**Band gap, volume per atom and density of crystals that contain magnesium**

We ran optB88-vdW calculations in CP2K on 16 crystals that contain magnesium, and the table shows the resulting band gap, volume per atom and density. The mean atomic mass is not a result of the calculations but follows directly from the chemical formula.

| crystal | structure | band gap (eV) | volume per atom (Å³) | density (g/cm³) | mean atomic mass (u) |
|---|---|---|---|---|---|
| MgPd | CsCl type | 0.00 | 16.31 | 6.7 | 65.36 |
| MgRh | CsCl type | 0.00 | 15.32 | 6.9 | 63.61 |
| MgTe | P4_2/mnm | 2.08 | 36.55 | 3.5 | 75.95 |
| MgZn3Se4 | Pm-3m | 0.00 | 20.15 | 5.5 | 67.04 |
| MgB2 | P6/mmm | 0.00 | 9.74 | 2.6 | 15.31 |
| MgCdS2 | I-42d | 1.94 | 24.81 | 3.4 | 50.21 |
| MgAgN | half-Heusler | 0.00 | 14.33 | 5.6 | 48.73 |
| MgAg2 | P6_3/mmc | 0.00 | 20.03 | 6.6 | 80.02 |
| BaMg2As2 | P-3m1 | 1.25 | 27.79 | 4.0 | 67.16 |
| MgAg2 | C2/c | 0.00 | 18.42 | 7.2 | 80.02 |
| BaMg2Si2 | I4/mmm | 0.00 | 24.07 | 3.3 | 48.42 |
| CaMgC2O6 | R-3 | 5.21 | 10.90 | 2.8 | 18.44 |
| MgSnO3 | R3m | 0.00 | 13.89 | 4.6 | 38.20 |
| SrMg2Sb2 | P-3m1 | 1.19 | 31.07 | 4.1 | 75.95 |
| MgScB4 | Immm | 0.00 | 9.92 | 3.1 | 18.75 |
| MgSe | rock salt | 1.67 | 21.26 | 4.0 | 51.64 |

The largest volume per atom in the table belongs to MgTe (36.55 Å³), and the smallest to MgB2 (9.74 Å³). Crystals with a higher mean atomic mass mostly have a larger volume per atom as well, although the trend is not strict. One exception to this is MgPd, which has a higher mean atomic mass than BaMg2Si2 (65.36 u against 48.42 u), yet its volume per atom of 16.31 Å³ is smaller than the 24.07 Å³ of BaMg2Si2.